## Calculated density of states near the Fermi level, volume per atom, formation energy and density for crystals that contain iodine

This table collects 12 crystals that contain iodine. Their density of states near the Fermi level, volume per atom, formation energy and density were calculated with VASP 6.6.1 at the PBEsol level.

```
crystal,DOS within 0.2 eV of the Fermi level (states/eV per atom),volume per atom (Å³),formation energy (eV/atom),density (g/cm³)
HgTe2I (Pmma),0.42,32.5,-0.122,7.4
Hg4CI4 (I4/mmm),0.42,25.5,0.369,9.6
NaCuICl (P4/mmm),0.12,23.0,-0.873,4.5
CsTiICl2 (P4/mmm),0.75,29.2,-1.457,4.3
La2Ni2I (P-6m2),0.92,24.8,-0.787,7.0
MgCuPI (Pmm2),0.50,25.1,-0.280,4.1
LaI (NiAs type),0.54,31.3,-1.323,7.1
SrSnI2 (P-3m1),0.73,37.6,-0.870,5.1
Cs2InAgI6 (P4/mmm),0.14,40.3,-1.032,5.1
K2AgWI6 (Fm-3m),1.07,36.2,-0.598,5.2
Mn2PI (P3m1),0.86,22.7,0.186,4.9
AsTe2I (Pmma),0.38,31.1,-0.067,6.1
```

At the upper end of the density of states near the Fermi level range is K2AgWI6, with 1.07 states/eV per atom. At the lower end is NaCuICl, with 0.12 states/eV per atom. If you compare density of states near the Fermi level with volume per atom row by row, no consistent trend shows up.